### Table of Young's modulus and density for crystals that contain selenium

Values of Young's modulus and density for 10 crystals that contain selenium. They were calculated in UPET with PET-OMat-S.

| crystal | Young's modulus (GPa) | density (g/cm³) |
|---|---|---|
| RbK3Na4Se4 (P-43m) | 9 | 2.482 |
| Cd8Te3Se4S (R3m) | 37 | 5.329 |
| CuAg3P4Se4 (Pm) | 44 | 5.090 |
| Mg3Hg3SeS5 (P3m1) | 47 | 4.943 |
| Ti4TeSe2S5 (Cm) | 55 | 4.074 |
| Ga2AgAsSe2 (I-4m2) | 60 | 5.266 |
| Cd2Sn2TeSe3 (Pmmm) | 60 | 6.342 |
| SnPb2Se2S (Immm) | 60 | 7.048 |
| Pb5SeS4 (R-3m) | 65 | 7.472 |
| Co2SbAsSe2 (P2_1) | 181 | 7.615 |

Co2SbAsSe2 has the highest Young's modulus in the table, 181 GPa. RbK3Na4Se4 has the lowest Young's modulus, 9 GPa. There is a tendency here. Crystals with a higher Young's modulus usually have a higher density. An example that breaks the trend is Ti4TeSe2S5, whose Young's modulus of 55 GPa is higher than the 37 GPa of Cd8Te3Se4S, but whose density of 4.074 g/cm³ is lower than the 5.329 g/cm³ of Cd8Te3Se4S.